For 8 point defects in crystals that contain cadmium, I computed the substitution energy and change in volume per atom with VASP 6.6.1 at the r2SCAN level, and the results are collected in the following table.

\begin{tabular}{lrrrr}
\hline
crystal & crystal structure & defect & substitution energy (eV) & change in volume (\%) \\
\hline
MgCd5S6 & P3m1 & As-doped, cell of 36 atoms & 2.53 & 0.6 \\
Li2CdPd & Heusler & Ga-doped, cell of 32 atoms & 0.43 & 1.2 \\
Cd2TeSe & R3m & S-doped, cell of 28 atoms & 0.04 & -0.9 \\
CdGeO3 & R-3c & Si-doped, cell of 40 atoms & -2.60 & -1.4 \\
HgCdTe2 & P3m1 & Ga-doped, cell of 36 atoms & 0.12 & -0.1 \\
Zn5CdS6 & P3m1 & As-doped, cell of 36 atoms & 2.55 & 0.6 \\
CdSnSe2 & P4/mmm & Ga-doped, cell of 32 atoms & 0.38 & -0.1 \\
RbCdF3 & cubic perovskite & Ga-doped, cell of 35 atoms & 0.20 & -1.9 \\
\hline
\end{tabular}

Among these crystals, the substitution energy reaches its maximum of 2.55 eV for As-doped Zn5CdS6 and its minimum of -2.60 eV for Si-doped CdGeO3. Where one crystal has a larger change in volume per atom than another, its substitution energy is in most cases higher too. Compared with Ga-doped RbCdF3, S-doped Cd2TeSe has a larger change in volume per atom, -0.9 % against -1.9 %. Its substitution energy, however, is lower: 0.04 eV for S-doped Cd2TeSe and 0.20 eV for Ga-doped RbCdF3.